The values in the following table are the change in volume per atom and maximum gap near the Fermi level of 9 chlorine-doped crystals. I obtained them from PBEsol calculations carried out in VASP 6.6.1.

```
crystal      crystal structure                      defect  change in volume (%)  max. gap near the Fermi level (eV)
MgZnCd3Te5                 R3m  Cl-doped, cell of 30 atoms                  0.14                                0.69
ScZrAgS4                  Imma  Cl-doped, cell of 28 atoms                  0.25                                0.52
CdSe               zinc blende  Cl-doped, cell of 32 atoms                  1.19                                0.45
Mg2Zn4Te3S3               P3m1  Cl-doped, cell of 36 atoms                  1.87                                0.44
Cd2HgS3                  I-4m2  Cl-doped, cell of 30 atoms                  1.96                                0.41
Zn3Se2S                   P3m1  Cl-doped, cell of 24 atoms                  3.01                                1.12
LaTa3O9                   C2/m  Cl-doped, cell of 26 atoms                  3.27                                2.50
SiGeN2O                     Cm  Cl-doped, cell of 30 atoms                  4.79                                3.29
ZrO2                  P4_2/nmc  Cl-doped, cell of 24 atoms                  7.57                                3.26
```

A larger maximum gap near the Fermi level mostly goes with a larger change in volume per atom in this table. The change in volume per atom of Cl-doped MgZnCd3Te5 is smaller than that of Cl-doped Cd2HgS3 (0.14 % against 1.96 %), even though Cl-doped MgZnCd3Te5 has the larger maximum gap near the Fermi level (0.69 eV against 0.41 eV).